Calculations with r2SCAN in the unnamed plane-wave code gave the basal-plane product of resistivity and mean free path, Drude plasma energy and density of states near the Fermi level shown here for 10 crystals of space group P3m1.

| crystal | basal-plane product of resistivity and mean free path (×10⁻¹⁶ Ω m²) | Drude plasma energy (eV) | DOS within 0.2 eV of the Fermi level (states/eV per atom) |
|---|---|---|---|
| RhRu | 4.27 | 7.798 | 1.0 |
| Ti2VCN2 | 8.83 | 5.083 | 0.4 |
| TiAl2Rh | 8.86 | 3.768 | 0.9 |
| WMoN2 | 10.72 | 5.202 | 0.6 |
| Ti2AlCu | 13.84 | 2.907 | 0.5 |
| AlWAsC | 13.99 | 6.340 | 0.5 |
| In3NiAg | 15.55 | 5.323 | 0.2 |
| AlWC2 | 17.88 | 3.382 | 0.4 |
| AlWCN | 22.68 | 3.008 | 0.2 |
| HfNbN | 32.60 | 2.813 | 0.2 |

Crystals with a larger basal-plane product of resistivity and mean free path tend to have a lower density of states near the Fermi level. Against the trend, WMoN2, although its basal-plane product of resistivity and mean free path (10.72 ×10⁻¹⁶ Ω m²) is larger than that of Ti2VCN2 (8.83 ×10⁻¹⁶ Ω m²), has a density of states near the Fermi level of 0.6 states/eV per atom, which is higher than the 0.4 states/eV per atom of Ti2VCN2. Ti2VCN2 and TiAl2Rh have nearly the same basal-plane product of resistivity and mean free path (8.83 ×10⁻¹⁶ Ω m² and 8.86 ×10⁻¹⁶ Ω m²), but their density of states near the Fermi level differs clearly: 0.4 states/eV per atom and 0.9 states/eV per atom.